## Computed effective electron mass, elastic constant C44 and elastic constant C33 for crystals of four elements

Here are 7 crystals of four elements. Their effective electron mass, elastic constant C44 and elastic constant C33 were calculated with PBE in VASP. Some of these crystals exist only on paper, and calculations of this kind can't show which of them can be made.

| crystal | structure | electron mass (mₑ) | C44 (GPa) | C33 (GPa) |
|---|---|---|---|---|
| Zn2Cd2HgS5 | R3m | 0.10 | 17.96 | 106 |
| Zn4CdTe2S3 | R3m | 0.10 | 19.20 | 103 |
| MgZn2HgS4 | P3m1 | 0.15 | 18.54 | 114 |
| Ba2ZrTiO6 | P4mm | 0.65 | 86.26 | 187 |
| CsLaNF | R3m | 0.70 | 12.84 | 75 |
| CsLiTeO4 | I-4 | 0.77 | 7.52 | 33 |
| Li2WGeO6 | R-3 | 0.83 | 118.02 | 317 |

For the 3 entries that contain sulfur, the effective electron mass averages 0.12 mₑ. The remaining ones average 0.74 mₑ. In this set, the elastic constant C33 shows no clear trend with the effective electron mass.